The product of resistivity and mean free path and Drude plasma energy of 10 crystals with the fcc structure were calculated with LDA in FLEUR, and the results are collected in the following table. Before these calculations, the structures were relaxed with PBEsol, a different method.

```json
[
  {"crystal": "Li", "resistivity × mean free path (×10⁻¹⁶ Ω m²)": 9.363, "Drude plasma energy (eV)": 6.60},
  {"crystal": "Ir", "resistivity × mean free path (×10⁻¹⁶ Ω m²)": 3.658, "Drude plasma energy (eV)": 10.77},
  {"crystal": "Ni", "resistivity × mean free path (×10⁻¹⁶ Ω m²)": 3.830, "Drude plasma energy (eV)": 7.19},
  {"crystal": "In", "resistivity × mean free path (×10⁻¹⁶ Ω m²)": 6.880, "Drude plasma energy (eV)": 10.68},
  {"crystal": "Au", "resistivity × mean free path (×10⁻¹⁶ Ω m²)": 8.351, "Drude plasma energy (eV)": 8.92},
  {"crystal": "Al", "resistivity × mean free path (×10⁻¹⁶ Ω m²)": 4.933, "Drude plasma energy (eV)": 12.58},
  {"crystal": "Pt", "resistivity × mean free path (×10⁻¹⁶ Ω m²)": 3.445, "Drude plasma energy (eV)": 8.91},
  {"crystal": "Co", "resistivity × mean free path (×10⁻¹⁶ Ω m²)": 4.440, "Drude plasma energy (eV)": 7.39},
  {"crystal": "Cu", "resistivity × mean free path (×10⁻¹⁶ Ω m²)": 6.517, "Drude plasma energy (eV)": 9.13},
  {"crystal": "Rh", "resistivity × mean free path (×10⁻¹⁶ Ω m²)": 3.216, "Drude plasma energy (eV)": 10.24}
]
```

Of all the crystals in the table, Li has the largest product of resistivity and mean free path, 9.363 ×10⁻¹⁶ Ω m², and Rh the smallest, 3.216 ×10⁻¹⁶ Ω m². In this set of crystals, knowing the Drude plasma energy tells us little about the product of resistivity and mean free path. Although the Drude plasma energy of Au (8.92 eV) is close to that of Pt (8.91 eV), the two crystals differ clearly in product of resistivity and mean free path, with 8.351 ×10⁻¹⁶ Ω m² and 3.445 ×10⁻¹⁶ Ω m².